### Calculated formation energy and Fermi velocity for crystals that contain copper

The following table covers 9 crystals that contain copper. It shows their calculated formation energy and Fermi velocity, obtained with PBEsol in VASP. One column needs no calculation at all. The mean atomic mass comes straight from the chemical formula.

```
crystal           formation energy (eV/atom)  mean Fermi velocity (×10⁵ m/s)  mean atomic mass (u)
InCu2 (I4/mmm)                         0.030                          11.800                  80.6
Cu3Au (R-3m)                           0.065                          10.583                  96.9
InCu3 (P-3m1)                          0.236                           8.854                  76.4
Cu2TeSe (P-6m2)                       -0.017                           6.951                  83.4
InNi2Cu (I4/mmm)                      -0.099                           6.623                  73.9
NiCu2Ag (Pmm2)                         0.141                           4.774                  73.4
ZnCuSe2 (R3m)                         -0.359                           4.587                  71.7
CoNiCuMo (I-4m2)                       0.086                           2.859                  69.3
NiCuRhRu (F-43m)                       0.312                           1.824                  81.6
```

The Fermi velocity and the formation energy show no clear relation in this table. Of all the crystals here, NiCuRhRu has the highest formation energy, with 0.312 eV/atom. The lowest formation energy is found for ZnCuSe2, with -0.359 eV/atom.